We run PBEsol calculations in GPAW 26.7.0 on 13 crystals of space group P2_1/m that contain tin and collect their mean nearest-neighbour distance and lattice parameter b in the table below. The formula alone fixes the mean atomic mass, so that column needs no calculation.

\begin{tabular}{lrrr}
\hline
crystal & mean nearest-neighbour distance (Å) & mean atomic mass (u) & b (Å) \\
\hline
CuAu2Sn & 2.71 & 144.0 & 4.495 \\
Ag2PdSn & 2.79 & 110.2 & 4.687 \\
In2CuSn & 2.75 & 103.0 & 4.025 \\
NiPdSn2 & 2.57 & 100.6 & 3.852 \\
CuAg2Sn & 2.74 & 99.5 & 4.548 \\
CuPd2Sn & 2.66 & 98.8 & 4.474 \\
Ge3Sn & 2.52 & 84.1 & 4.116 \\
Si2GeSn & 2.44 & 61.9 & 4.081 \\
MgSn3O4 & 2.10 & 55.6 & 3.961 \\
GeSn2N4 & 1.93 & 52.3 & 3.309 \\
Ge2SnN4 & 1.87 & 45.7 & 3.197 \\
Si5Sn & 2.38 & 43.2 & 3.967 \\
GeSnO4 & 1.93 & 42.6 & 3.862 \\
\hline
\end{tabular}

- Of all these crystals, Ge2SnN4 shows the smallest mean nearest-neighbour distance at 1.87 Å, while Ag2PdSn reaches 2.79 Å, the largest mean nearest-neighbour distance here.
- The table shows a clear tendency. Crystals whose mean nearest-neighbour distance is larger mostly have a mean atomic mass that is higher too.
- Compare In2CuSn with CuAu2Sn. With 2.75 Å against 2.71 Å, In2CuSn has the larger mean nearest-neighbour distance, yet its mean atomic mass of 103.0 u comes out lower than the 144.0 u we find for CuAu2Sn.